# Formation energies of crystals that contain tantalum: calculated values

For 8 crystals that contain tantalum, I calculated the formation energies with PET-MAD-S 1.6 in UPET. The results are in the table below. The mean atomic mass in the table is not a result of the calculations. It follows directly from the formula.

```
crystal  structure  mean atomic mass (u)  formation energy (eV/atom)
TaW      CsCl type                182.39                       -0.08
TaAg2       P6_422                132.23                        0.57
HfTaSi        Amm2                129.17                       -0.31
TiTa       WC type                114.41                        0.12
Ta3C2     P6_3/mmc                113.37                       -0.44
TaP      NiAs type                105.96                       -0.96
TiTa3C2       C2/m                102.46                       -0.76
HfTa5C6      P-3m1                 96.28                       -0.81
```

The formation energy and the mean atomic mass tend to rise together: crystals with a higher formation energy mostly show a higher mean atomic mass. An exception can be seen in TaAg2, whose formation energy (0.57 eV/atom) is higher than that of TaW (-0.08 eV/atom), while its mean atomic mass (132.23 u) is lower than that of TaW (182.39 u). The mean formation energy is -0.67 eV/atom for the 3 crystals that contain carbon, against -0.13 eV/atom for the rest.